Crystals of space group Pmm2 that contain selenium and their calculated band gap and effective electron mass

In a series of VASP calculations with PBEsol, the band gap and effective electron mass were determined for 9 crystals of space group Pmm2 that contain selenium, and the table summarizes the outcome. The mean atomic mass listed for each crystal follows from its formula alone and does not come from the calculations.

```
crystal     band gap (eV)  mean atomic mass (u)  electron mass (mₑ)
W3SeO12              0.71                  51.4                0.67
Mg4TeSe2S            1.72                  51.9                0.21
Mg8Te7Se             2.13                  72.9                0.18
ZnBeCd2Se4           1.08                  76.9                0.11
Zn8Te7Se             1.00                  93.5                0.09
BeCd2PbSe4           0.68                  94.6                0.18
TaNbSe5              0.30                  95.5                0.73
Cd4TeSe2S            0.41                  95.9                0.05
Cd8Te7Se             0.52                 117.0                0.05
```

The band gap and the mean atomic mass broadly move in opposite directions, so that crystals whose band gap is larger usually have a lower mean atomic mass. An exception to the trend appears when Mg8Te7Se is compared with W3SeO12. The band gap of Mg8Te7Se, 2.13 eV, is larger than that of W3SeO12, 0.71 eV, and still its mean atomic mass is higher, 72.9 u against 51.4 u. Within the table, Mg8Te7Se has the largest band gap, at 2.13 eV, while TaNbSe5 has the smallest, at 0.30 eV.